Computed mean nearest-neighbour distances for crystals of space group Imm2 that contain carbon

For 12 crystals of space group Imm2 that contain carbon, the following table gives the mean nearest-neighbour distances as calculated with r2SCAN in the unnamed plane-wave code. We did not calculate the mean atomic mass. It is simply worked out from the chemical formula.

```
crystal   mean atomic mass (u)  mean nearest-neighbour distance (Å)
HfTaNbC3                 81.40                                 2.25
Na5LiC6                  16.16                                 1.90
HfTaWC3                  96.55                                 2.22
TaWC2                    97.20                                 2.20
ZrHf2C2N                 81.04                                 2.30
NaLiC2                   13.49                                 1.82
WMoC2                    75.95                                 2.20
Si2Ge3C                  47.68                                 2.09
Nb2CO                    53.46                                 2.24
Ti3MoCN                  44.26                                 2.05
GeSn2C2                  66.81                                 2.04
Si7C3                    23.26                                 1.90
```

The mean nearest-neighbour distance ranges from 1.82 Å for NaLiC2 up to 2.30 Å for ZrHf2C2N. As a rule of thumb, the mean nearest-neighbour distance tends to be larger where the mean atomic mass is higher. There are exceptions. Not all crystals follow this pattern. The mean atomic mass is higher for TaWC2 (97.20 u) than for ZrHf2C2N (81.04 u), whereas the mean nearest-neighbour distance of TaWC2 (2.20 Å) is smaller than that of ZrHf2C2N (2.30 Å). Keep in mind that these calculations say nothing about whether every crystal here can be made, and some are known only on paper.